**Table of gap between filled and empty levels, maximum atomic spin moment and defect formation energy for point defects in crystals that contain sulfur**

For each of 11 point defects in crystals that contain sulfur, the gap between filled and empty levels, maximum atomic spin moment and defect formation energy were calculated with LDA using VASP and are given in the table below.

```
crystal,crystal structure,defect,gap between filled and empty levels (eV),max. spin moment of an atom (μB),defect formation energy (eV)
ZrS2,–,"S vacancy, sheet, cell of 35 atoms",0.00,0.000,0.52
NaLi3S2,Fd-3m,"O interstitial, cell of 25 atoms",0.00,0.310,-0.08
ZnIn2S4,spinel,"In vacancy, cell of 27 atoms",0.00,0.094,5.12
ZnGa2Se2S2,Cmm2,"Ga vacancy, cell of 27 atoms",0.00,0.136,3.87
GeSeS,–,"Se vacancy, sheet, cell of 35 atoms",0.00,0.000,0.06
ZnS,zinc blende,"H interstitial, cell of 33 atoms",0.00,0.194,2.36
FeH2SO5,C2/c,"O vacancy (3-fold site), cell of 35 atoms",0.02,3.604,3.19
W2MoS6,–,"W-on-S antisite (next to 3 W), sheet, cell of 27 atoms",0.05,0.972,7.15
Ge4SN4O,Cm,"N vacancy (site 2 of 2), cell of 29 atoms",0.05,0.168,3.21
Mg4Se3S,R3m,"Mg vacancy (site 2 of 4), cell of 31 atoms",0.09,0.335,5.36
WS2,–,"W-on-S antisite, sheet, cell of 36 atoms",0.10,1.221,5.86
```

As a rule, the gap between filled and empty levels is larger for the crystals whose maximum atomic spin moment is larger. Compare the O vacancy in FeH2SO5 and the Mg vacancy in Mg4Se3S. The maximum atomic spin moment is 3.604 μB for the O vacancy in FeH2SO5 and 0.335 μB for the Mg vacancy in Mg4Se3S, and the gap between filled and empty levels is 0.02 eV for the O vacancy in FeH2SO5 and 0.09 eV for the Mg vacancy in Mg4Se3S. The crystal with the larger maximum atomic spin moment thus has the smaller gap between filled and empty levels, against the tendency. Conventions: neutral defects, atoms exchanged with the pure elements.